The transverse speed of sound, volume per atom, band gap and effective hole mass shown below for 8 crystals that contain germanium were calculated with HISS, with every run done in the unnamed code.

\begin{tabular}{lrrrrr}
\hline
crystal & structure & transverse speed of sound (km/s) & volume per atom (Å³) & band gap (eV) & hole mass (mₑ) \\
\hline
TiZn2GeO6 & R3 & 4.38 & 9.6 & 5.24 & 2.98 \\
SrCaGe2O6 & Pmma & 4.96 & 10.5 & 3.73 & 0.93 \\
CaGeO3 & cubic perovskite & 5.25 & 10.2 & 4.12 & 0.91 \\
Ti4Ni3PtGe4 & P-43m & 3.43 & 15.2 & 0.44 & 0.62 \\
Ti4NiPt3Ge4 & P-43m & 2.94 & 16.5 & 1.10 & 0.57 \\
TiMnIrGe & F-43m & 3.61 & 13.1 & 1.65 & 0.33 \\
ZrMnIrGe & F-43m & 3.20 & 14.7 & 1.82 & 0.27 \\
HfMnIrGe & F-43m & 2.99 & 14.5 & 1.47 & 0.26 \\
\hline
\end{tabular}

The highest transverse speed of sound in the table, 5.25 km/s, is found for CaGeO3. At the other end, Ti4NiPt3Ge4 has the lowest transverse speed of sound, 2.94 km/s. Where the transverse speed of sound is higher, the volume per atom is usually smaller. The trend has exceptions. Ti4Ni3PtGe4 has a higher transverse speed of sound than HfMnIrGe (3.43 km/s against 2.99 km/s), yet its volume per atom, 15.2 Å³, is larger than that of HfMnIrGe, 14.5 Å³. Among the crystals that contain oxygen, 3 in number, the mean transverse speed of sound is 4.86 km/s, against 3.23 km/s among the others.